For 10 films that contain oxygen, the surface energy, mean nearest-neighbour distance and minimum direct gap were calculated in the unnamed code at the r2SCAN+rVV10 level and are listed below.

| crystal | crystal structure | film | surface energy (J/m²) | mean nearest-neighbour distance (Å) | minimum direct gap (eV) |
|---|---|---|---|---|---|
| Ca2PbO4(010) | Pbam | 19.8 Å | 1.4 | 2.20 | 2.219 |
| LiNbO3(11-20) | R3c | 7.7 Å | 1.5 | 1.87 | 3.321 |
| HfGeO4(101) | I4_1/a | 4.4 Å | 1.5 | 1.79 | 4.205 |
| Ca4P2O(100) | I4/mmm | 4.5 Å | 0.9 | 2.53 | 1.289 |
| ScAl2InO6(010) | P2_1/c | 5.1 Å | 1.3 | 1.84 | 2.849 |
| Si2N2O(010) | Cmc2_1 | 11.0 Å | 2.4 | 1.65 | 3.823 |
| SiGeO4(110) | I4_1md | 8.6 Å | 1.5 | 1.76 | 3.847 |
| Ba3Lu2O6(101) | I4/mmm | 12.6 Å | 0.9 | 2.25 | 2.987 |
| Ca2SnO4(100) | Pbam | 5.7 Å | 1.9 | 2.10 | 1.924 |
| ZrSiO4(001) | I4_1/a | 10.5 Å | 1.4 | 1.73 | 4.669 |

As a general tendency, a larger mean nearest-neighbour distance goes with a smaller minimum direct gap in this table. Compare HfGeO4(101) with Si2N2O(010). The mean nearest-neighbour distance of HfGeO4(101) is larger (1.79 Å against 1.65 Å), yet its minimum direct gap (4.205 eV) is larger than that of Si2N2O(010) (3.823 eV). Mean minimum direct gap: 1.811 eV for the 3 crystals that contain calcium, 3.672 eV for all others. The largest minimum direct gap in the table belongs to ZrSiO4(001) (4.669 eV), the smallest to Ca4P2O(100) (1.289 eV).